Minimum direct gaps for crystals of three elements

We calculated the minimum direct gaps of 9 crystals of three elements with PW91, using VASP 6.6.1, and the results are listed below. Structure relaxation was done beforehand, using r2SCAN. Unlike the other columns, the mean atomic mass is taken from the formula and not from the calculations.

```
crystal,structure,minimum direct gap (eV),mean atomic mass (u)
Y2AlN3,C2/m,0.64,41.1
Si3Sn9O16,C222,1.31,50.3
Al2AsP,Pmn2_1,1.69,40.0
HfSn3O8,P-42m,1.92,55.2
Mg3ZnS4,P3m1,2.73,33.3
K6Si2O7,P2_1/c,3.77,26.9
ScAlO3,C2/c,4.00,24.0
RbAlF4,Pmmn,7.42,31.4
RbAlF4,P4/mbm,7.47,31.4
```

Crystals with a higher mean atomic mass tend to have a smaller minimum direct gap, though not in every case. Not every pair follows this. For HfSn3O8 the mean atomic mass is 55.2 u and the minimum direct gap is 1.92 eV. For Y2AlN3 they are 41.1 u and 0.64 eV. So the higher mean atomic mass here comes with the larger minimum direct gap.